**Results for point defects in crystals that contain yttrium: maximum atomic spin moment and gap between filled and empty levels**

The table lists the maximum atomic spin moment and gap between filled and empty levels of 13 point defects in crystals that contain yttrium, calculated with PBEsol in VASP 6.6.1.

```
crystal   crystal structure                             defect  max. spin moment of an atom (μB)  gap between filled and empty levels (eV)
YAlIn2N4                 Pm         Cd-doped, cell of 32 atoms                             0.133                                     0.000
LaYO3                 P-3m1                            5.56% N                             0.415                                     0.273
YScGa4N6                 Cm                             25% Zn                             0.194                                     0.000
YAlO3                  Imma  Li interstitial, cell of 41 atoms                             0.226                                     0.000
YGaO3                  Pnma          P-doped, cell of 40 atoms                             0.313                                     0.746
YNbO4                  C2/c                            6.25% N                             0.463                                     0.475
YScTa2O8                 P2          W-doped, cell of 24 atoms                             0.657                                     0.117
YInN2                  Cmmm                            6.25% C                             0.160                                     0.000
Y4MgZnS8              F-43m                            12.5% P                             0.271                                     0.000
LuYF6                 Fm-3m   Y interstitial, cell of 33 atoms                             0.336                                     0.694
YAl2InN4              P-42m                            12.5% C                             0.356                                     0.656
Y2Si2O7                C2/m         Bi-doped, cell of 33 atoms                             0.289                                     0.502
YTaO4                  P2_1                            6.25% F                             0.212                                     0.000
```

As a tendency, the maximum atomic spin moment is larger in those crystals whose gap between filled and empty levels is larger. P-doped YGaO3 and W-doped YScTa2O8 go against this tendency: P-doped YGaO3 has the larger gap between filled and empty levels of the two (0.746 eV against 0.117 eV), yet its maximum atomic spin moment, 0.313 μB, is smaller than that of W-doped YScTa2O8, 0.657 μB.